## Crystals of space group I4/m: Poisson's ratio and mean nearest-neighbour distance

Let's start with the table. It has 9 crystals of space group I4/m, and the Poisson's ratio and mean nearest-neighbour distance for each come from calculations with PET-OMat-S in UPET.

```
crystal    Poisson's ratio  mean nearest-neighbour distance (Å)
NbAg4                0.387                                2.904
Nb5S4                0.266                                2.539
CrPd4                0.308                                2.750
CrPt4                0.330                                2.744
Sc4AlN5              0.206                                2.173
CrNi4                0.284                                2.460
VPt4                 0.343                                2.730
Zr5CN4               0.248                                2.295
Sr2CdMoS6            0.359                                2.558
```

For mean nearest-neighbour distance, the two ends are NbAg4 at 2.904 Å and Sc4AlN5 at 2.173 Å. If you sort by Poisson's ratio, you'll see that the mean nearest-neighbour distance mostly goes up along with it, so a higher Poisson's ratio tends to come with a larger mean nearest-neighbour distance. Against the trend, Sr2CdMoS6 has a higher Poisson's ratio than CrPd4, 0.359 against 0.308, and a mean nearest-neighbour distance that is smaller, 2.558 Å against 2.750 Å. Here's a series where only one element changes, moving down its group: CrNi4 2.460 Å, CrPd4 2.750 Å, CrPt4 2.744 Å. The mean nearest-neighbour distance goes up at some steps and down at others.